## Data set of mean nearest-neighbour distance and density for crystals of three elements

Here you will find calculated values of the mean nearest-neighbour distance and density for 11 crystals of three elements. The calculations were done with CHGNet 0.3.0 in the chgnet package. The column with the mean atomic mass is derived from the formula of each crystal rather than calculated.

| crystal | structure | mean atomic mass (u) | mean nearest-neighbour distance (Å) | density (g/cm³) |
|---|---|---|---|---|
| Mn2ZnTe4 | spinel | 98.0 | 2.707 | 5.859 |
| KInPd | half-Heusler | 86.8 | 3.022 | 5.089 |
| Sn6SeS5 | C2/m | 79.3 | 2.905 | 5.154 |
| SrAl2Se4 | Cccm | 65.4 | 2.540 | 3.974 |
| Si6Ge9Sn | P3m1 | 58.8 | 2.445 | 4.224 |
| W2SnO8 | Cmmm | 55.9 | 1.974 | 7.598 |
| CaCdO2 | P4/mmm | 46.1 | 2.283 | 5.208 |
| SrFeO2 | P4/mmm | 43.9 | 2.195 | 5.055 |
| TaV3O8 | C2/m | 38.5 | 1.956 | 5.870 |
| YCrO3 | Pnma | 37.8 | 2.067 | 5.466 |
| LiMnO2 | P-1 | 23.5 | 2.003 | 4.025 |

As a general tendency, the mean atomic mass is higher where the mean nearest-neighbour distance is larger. SrFeO2 and W2SnO8 go against this tendency. The mean nearest-neighbour distance of SrFeO2 (2.195 Å) is larger than that of W2SnO8 (1.974 Å), yet its mean atomic mass (43.9 u) is lower than the mean atomic mass of W2SnO8 (55.9 u). With a mean nearest-neighbour distance of 1.974 Å for W2SnO8 and 2.003 Å for LiMnO2, the two are close in this respect. Their mean atomic mass, however, differs clearly, at 55.9 u against 23.5 u.